I computed the transverse speed of sound, minimum optical phonon frequency and bulk modulus for 12 crystals of space group Cm with PET-MAD-S 1.6, using UPET, and collect the results in the following table.

```
crystal,transverse speed of sound (km/s),min. optical phonon at Γ (cm⁻¹),bulk modulus (GPa)
Ti2VMoN4,4.66,166.3,284.5
Ti4TaW3C4,3.06,129.8,225.0
HfSi4C5,4.79,121.7,200.8
TiW2MoSi5,3.81,131.8,199.0
YGaIn4N6,2.89,97.3,136.7
TaNb5Bi6,2.36,56.2,122.7
Y3Al2InN6,3.44,110.3,121.1
AlGa3P2N2,3.75,101.1,112.4
Si9Ge5,3.80,84.2,81.2
Al6GaAs6P,3.30,71.7,68.8
ZnCd5TeSe5,1.74,31.9,47.1
Cd5HgTeSe5,1.56,22.9,45.2
```

Among these crystals, the minimum optical phonon frequency of Ti2VMoN4 is highest, at 166.3 cm⁻¹, while that of Cd5HgTeSe5 is lowest, at 22.9 cm⁻¹. In most cases, the crystal with the higher minimum optical phonon frequency also has the higher bulk modulus. The tendency does not hold for Y3Al2InN6 and YGaIn4N6: although the minimum optical phonon frequency of Y3Al2InN6 (110.3 cm⁻¹) is higher than that of YGaIn4N6 (97.3 cm⁻¹), the bulk modulus of Y3Al2InN6 (121.1 GPa) is lower than that of YGaIn4N6 (136.7 GPa).